Calculated effective hole mass and band gap for crystals of four elements

Using PySCF with PBE+D3(BJ), we calculated the effective hole mass and band gap for 6 crystals of four elements. The table shows what came out. The crystal structures had been relaxed with PBEsol before these calculations.

| crystal | hole mass (mₑ) | band gap (eV) |
|---|---|---|
| Al4SbAs2P (R3m) | 0.3 | 0.49 |
| Cd3PbTe2Se2 (Cm) | 0.5 | 0.82 |
| ZnCdSn2O6 (R3) | 2.7 | 1.22 |
| CsPbIBr2 (Imma) | 0.1 | 1.42 |
| Cs2HgTeS (Pmc2_1) | 1.1 | 1.74 |
| CsKPb2Br6 (Amm2) | 0.3 | 2.09 |

The effective hole mass spans from 0.1 mₑ for CsPbIBr2 to 2.7 mₑ for ZnCdSn2O6. In this table the effective hole mass and the band gap are not related in any clear way. The band gaps here come from PBE+D3(BJ), which usually gives smaller values than those measured. Not every crystal in this set is necessarily one that can be made. Calculations like these do not settle that question, and some of the entries exist only on paper.